Results for crystals that contain cobalt: volume per atom, Poisson's ratio and elastic constant C12

Using UPET with PET-OMat-S, we obtained the volume per atom, Poisson's ratio and elastic constant C12 of 17 crystals that contain cobalt, listed in the table below.

```
crystal         structure  volume per atom (Å³)  Poisson's ratio  C12 (GPa)
Mn2Co2N            P4/mmm                10.661            0.293      64.11
CrCo3                R-3m                10.837            0.258     114.68
Mg2Fe3Co3C2          P4mm                10.901            0.241      68.29
FeCo3Ni               R3m                10.996            0.305     124.26
MnFe2Co            P4/mmm                11.295            0.310     170.30
AlCo6Mo            P4/mmm                11.353            0.279     149.77
Co2W          cubic Laves                12.004            0.280     158.40
Co5Ni2SiGe3         P-6m2                12.070            0.348     172.49
MnCoNiPt           P4/mmm                12.552            0.270     137.96
CoNiMo               P3m1                12.595            0.378     199.96
Al3CoCuPt            P4mm                13.224            0.384     149.82
CoRuSi       half-Heusler                13.844            0.413     146.15
TiCoNi3Si10           R3m                13.852            0.327     115.81
TiCoCuAg             P4mm                14.185            0.370     131.91
ScTaFeCo             P4mm                14.887            0.289      92.65
CrCoIrPb            F-43m                15.660            0.352     130.86
CaCoNiSn2           I-4m2                20.658            0.437      37.74
```

- No crystal in the table exceeds the volume per atom of CaCoNiSn2, and none falls below that of Mn2Co2N.
- Crystals with a larger volume per atom mostly have a higher Poisson's ratio as well.
- Compare MnCoNiPt and FeCo3Ni: the volume per atom is 12.552 Å³ for MnCoNiPt and 10.996 Å³ for FeCo3Ni, while the Poisson's ratio is 0.270 and 0.305. Against the tendency, the Poisson's ratio of MnCoNiPt is lower.
- The comparison of ScTaFeCo with Co5Ni2SiGe3 gives one more exception. With 14.887 Å³, the volume per atom of ScTaFeCo is larger than the 12.070 Å³ of Co5Ni2SiGe3, but the Poisson's ratio of ScTaFeCo is lower, 0.289 against 0.348.